Band gap, electron affinity, effective electron mass and ionisation energy for a set of sheets that contain sulfur

Below are band gap, electron affinity, effective electron mass and ionisation energy of 6 sheets that contain sulfur. They come from PBEsol calculations run in VASP 6.6.1.

```
crystal      band gap (eV)  electron affinity (eV)  electron mass (mₑ)  ionisation energy (eV)
Sr3SO6               2.647                    1.58               0.618                     4.2
Bi4Sb2Te3S6          0.651                    4.89               0.142                     5.5
PdS2                 1.284                    4.28               0.850                     5.6
Zr3HfSe6S2           0.358                    5.28               0.293                     5.6
Na2SnH6S6            2.699                    2.95               1.009                     5.7
GeSnS4               0.951                    5.51               0.383                     6.5
```

On the whole, the effective electron mass follows the band gap upward. The tendency does not hold for Sr3SO6 and PdS2. Sr3SO6 has a larger band gap (2.647 eV vs. 1.284 eV). Its effective electron mass is nonetheless smaller (0.618 mₑ vs. 0.850 mₑ). For the band gap, Zr3HfSe6S2 marks the low end of the table and Na2SnH6S6 the high end. A similar band gap does not mean a similar effective electron mass. Sr3SO6 and Na2SnH6S6 have 2.647 eV and 2.699 eV, but 0.618 mₑ and 1.009 mₑ.